### Screening of crystals that contain boron: basal-plane lattice thermal conductivity at 300 K and shear modulus

This table reports calculated basal-plane lattice thermal conductivity at 300 K and shear modulus for 6 crystals that contain boron. All values come from PBEsol calculations performed in VASP.

| crystal | structure | basal-plane lattice thermal conductivity at 300 K (W/(m K)) | shear modulus (GPa) |
|---|---|---|---|
| ScBS3 | R-3c | 3.43 | 33 |
| LiGeBSe4 | I-4 | 4.41 | 17 |
| In2BP3 | I-4m2 | 13.26 | 40 |
| InBO3 | R-3c | 15.86 | 72 |
| GaBPN | P3m1 | 159.73 | 120 |
| B2SbAs | P-4m2 | 321.83 | 102 |

The data suggest a general tendency: where the basal-plane lattice thermal conductivity at 300 K is higher, the shear modulus is usually higher too. LiGeBSe4 and ScBS3 go against this tendency. LiGeBSe4 has the higher basal-plane lattice thermal conductivity at 300 K of the two (4.41 W/(m K) against 3.43 W/(m K)). Yet its shear modulus is lower: 17 GPa against 33 GPa. Of all entries, GaBPN has the highest shear modulus and LiGeBSe4 the lowest shear modulus, at 120 GPa and 17 GPa respectively.